This table holds calculated lattice parameter a, density and density of states near the Fermi level of 7 crystals of space group Pmm2 that contain germanium. Method: MS2, program: VASP 6.6.1.

| crystal | a (Å) | density (g/cm³) | DOS within 0.2 eV of the Fermi level (states/eV per atom) |
|---|---|---|---|
| Nb2W2Si3Ge | 2.952 | 9.594 | 0.53 |
| Ta2W2Si3Ge | 3.006 | 12.116 | 0.52 |
| NbWSiGe | 3.037 | 9.950 | 0.52 |
| TiNbSiGe | 3.574 | 6.366 | 0.50 |
| ZrTaSiGe | 3.727 | 9.040 | 0.41 |
| Ti2W2Si3Ge | 3.039 | 8.793 | 0.37 |
| Ni2SiGe | 3.155 | 7.540 | 0.29 |

The lattice parameter a and the density of states near the Fermi level tend to move in opposite directions: a larger lattice parameter a mostly comes with a lower density of states near the Fermi level. TiNbSiGe does not fit this trend. Its lattice parameter a is larger than that of Ti2W2Si3Ge (3.574 Å against 3.039 Å), yet its density of states near the Fermi level is higher (0.50 states/eV per atom against 0.37 states/eV per atom). The tendency also fails for ZrTaSiGe and Ni2SiGe. With 3.727 Å against 3.155 Å, ZrTaSiGe has the larger lattice parameter a, while its density of states near the Fermi level is higher: 0.41 states/eV per atom against 0.29 states/eV per atom. With almost equal lattice parameter a (3.037 Å and 3.039 Å), NbWSiGe and Ti2W2Si3Ge still differ in density of states near the Fermi level, at 0.52 states/eV per atom and 0.37 states/eV per atom.